**Net spin moment per atom and formation energy of crystals of space group Immm, as calculated**

Let's start with the table. It holds the net spin moment per atom and formation energy of 8 crystals of space group Immm, all computed with PBEsol in Quantum ESPRESSO.

```
crystal,net moment per atom (μB),formation energy (eV/atom)
Co2Rh,1.43,0.0824
Mn3Ga4,1.09,0.0116
Mn2CoO3,1.89,-1.0431
RuGe3O8,0.16,-1.5592
Sr3Ni2O5,0.07,-2.0792
Nb2MoSnO8,0.26,-2.1930
RuSi3O8,0.14,-2.2855
Ti3TaO8,0.06,-3.0675
```

The net spin moment per atom and the formation energy mostly go up together here. Where the net spin moment per atom is larger, the formation energy is usually higher too. One pair that breaks the pattern is Mn2CoO3 and Co2Rh. The net spin moment per atom of Mn2CoO3 is 1.89 μB and that of Co2Rh is 1.43 μB, yet the formation energy of Mn2CoO3, −1.0431 eV/atom, is lower than the 0.0824 eV/atom of Co2Rh. Of all the crystals here, Co2Rh has the highest formation energy, at 0.0824 eV/atom, and Ti3TaO8 has the lowest, at −3.0675 eV/atom.